### Values of distance to the site's neighbours and density of states near the Fermi level across point defects in crystals that contain niobium

The table below holds the distance to the site's neighbours and density of states near the Fermi level of 13 point defects in crystals that contain niobium, obtained from GFN1-xTB calculations performed in tblite.

```json
[
  {"crystal": "NbSe2", "crystal structure": "–", "defect": "7.14% P, sheet", "mean distance to neighbours (Å)": 2.394, "DOS within 0.4 eV of the Fermi level (states/eV per atom)": 0.950},
  {"crystal": "NbWS4", "crystal structure": "–", "defect": "12.5% P, sheet", "mean distance to neighbours (Å)": 2.444, "DOS within 0.4 eV of the Fermi level (states/eV per atom)": 0.716},
  {"crystal": "NbWMo2S8", "crystal structure": "P-6m2", "defect": "Sc-doped, cell of 48 atoms", "mean distance to neighbours (Å)": 2.446, "DOS within 0.4 eV of the Fermi level (states/eV per atom)": 0.423},
  {"crystal": "NbMoS4", "crystal structure": "Pmma", "defect": "Ta-doped, cell of 24 atoms", "mean distance to neighbours (Å)": 2.453, "DOS within 0.4 eV of the Fermi level (states/eV per atom)": 0.564},
  {"crystal": "NbW3S8", "crystal structure": "Imm2", "defect": "12.5% Cl", "mean distance to neighbours (Å)": 2.487, "DOS within 0.4 eV of the Fermi level (states/eV per atom)": 0.019},
  {"crystal": "NbWMo2Se8", "crystal structure": "P3m1", "defect": "16.7% Al", "mean distance to neighbours (Å)": 2.539, "DOS within 0.4 eV of the Fermi level (states/eV per atom)": 0.503},
  {"crystal": "NbMoSe4", "crystal structure": "–", "defect": "16.7% Ga, sheet", "mean distance to neighbours (Å)": 2.594, "DOS within 0.4 eV of the Fermi level (states/eV per atom)": 0.548},
  {"crystal": "NbMo3Se4S4", "crystal structure": "P3m1", "defect": "As-doped, cell of 36 atoms", "mean distance to neighbours (Å)": 2.610, "DOS within 0.4 eV of the Fermi level (states/eV per atom)": 0.431},
  {"crystal": "NbMo3Se8", "crystal structure": "Pmm2", "defect": "Cl-doped, cell of 24 atoms", "mean distance to neighbours (Å)": 2.623, "DOS within 0.4 eV of the Fermi level (states/eV per atom)": 0.403},
  {"crystal": "NbW2MoS8", "crystal structure": "P3m1", "defect": "Bi-doped, cell of 36 atoms", "mean distance to neighbours (Å)": 2.645, "DOS within 0.4 eV of the Fermi level (states/eV per atom)": 0.327},
  {"crystal": "NbSeS", "crystal structure": "–", "defect": "8.33% Bi, sheet", "mean distance to neighbours (Å)": 2.693, "DOS within 0.4 eV of the Fermi level (states/eV per atom)": 0.890},
  {"crystal": "Nb3S4", "crystal structure": "P6_3/m", "defect": "Cl-doped, cell of 28 atoms", "mean distance to neighbours (Å)": 2.746, "DOS within 0.4 eV of the Fermi level (states/eV per atom)": 0.719},
  {"crystal": "NbS2", "crystal structure": "–", "defect": "Te-doped, sheet, cell of 36 atoms", "mean distance to neighbours (Å)": 2.759, "DOS within 0.4 eV of the Fermi level (states/eV per atom)": 0.743}
]
```

- The highest density of states near the Fermi level belongs to NbSe2 with 7.14% P (0.950 states/eV per atom), the lowest to NbW3S8 with 12.5% Cl (0.019 states/eV per atom).
- The data give no clear link between the distance to the site's neighbours and the density of states near the Fermi level.
- The 5 crystals that contain tungsten have a mean density of states near the Fermi level of 0.398 states/eV per atom, the others one of 0.656 states/eV per atom.